**Calculated ionisation energy, minimum direct gap and electron affinity of films that contain aluminium**

Listed below are the ionisation energy, minimum direct gap and electron affinity of 11 films that contain aluminium. All values were calculated at the PBEsol level, with Quantum ESPRESSO 7.5 used throughout.

| crystal | crystal structure | film | ionisation energy (eV) | minimum direct gap (eV) | electron affinity (eV) |
|---|---|---|---|---|---|
| AlN(11-20) | P6_3/mmc | 9.9 Å | 4.8 | 2.09 | 2.67 |
| Al4GaSb5(11-20) | R3m | 8.7 Å | 4.8 | 1.11 | 4.20 |
| AlGaCu2O4(11-20) | P-3m1 | 5.8 Å | 4.8 | 1.03 | 3.81 |
| AlGaAsP(010) | Pmc2_1 | 6.8 Å | 5.2 | 1.28 | 4.03 |
| Al3P2N(11-20) | P3m1 | 5.4 Å | 5.4 | 0.74 | 4.70 |
| AlGa2As2P(11-20) | P3m1 | 4.0 Å | 5.5 | 1.85 | 3.76 |
| Al2GaN3(010) | – | 14 Å, Al at the surface | 5.7 | 2.53 | 3.36 |
| AlAuS3(010) | Cc | 5.6 Å | 6.2 | 1.35 | 5.06 |
| Al2O3(0001) | – | 13 Å, Al at the surface | 6.6 | 4.91 | 1.68 |
| AlGaO3(100) | – | 12 Å, Al at the surface | 6.8 | 3.13 | 3.70 |
| Al3GaO6(11-20) | R-3 | 7.3 Å | 7.3 | 3.04 | 4.28 |

Where the minimum direct gap is larger, the ionisation energy is mostly higher too. A departure from this tendency is seen for AlN(11-20) and Al3P2N(11-20). Although the minimum direct gap of AlN(11-20) (2.09 eV) is larger than that of Al3P2N(11-20) (0.74 eV), its ionisation energy is lower, at 4.8 eV against 5.4 eV.